Values of volume per atom and density of states near the Fermi level are given for 6 crystals of three elements. They were obtained from GFN1-xTB calculations run in tblite 0.8.0.

<table>
<tr><th>crystal</th><th>volume per atom (Å³)</th><th>DOS within 0.2 eV of the Fermi level (states/eV per atom)</th></tr>
<tr><td>TaSi3C4 (Cm)</td><td>11.268</td><td>0.5</td></tr>
<tr><td>B2AsN (R3m)</td><td>9.725</td><td>0.0</td></tr>
<tr><td>Si5Ge4Sn (R3m)</td><td>23.732</td><td>0.1</td></tr>
<tr><td>Si5Ge3C2 (I-4m2)</td><td>17.497</td><td>0.1</td></tr>
<tr><td>Ge4PbC3 (P3m1)</td><td>16.858</td><td>0.1</td></tr>
<tr><td>AlB4As5 (R3m)</td><td>14.592</td><td>0.1</td></tr>
</table>

The volume per atom is largest for Si5Ge4Sn and smallest for B2AsN, at 23.732 Å³ and 9.725 Å³ respectively. No clear relation between density of states near the Fermi level and volume per atom appears in this table. Crystals that contain germanium (3 in the table) average 19.362 Å³ in volume per atom, against 11.862 Å³ for the others.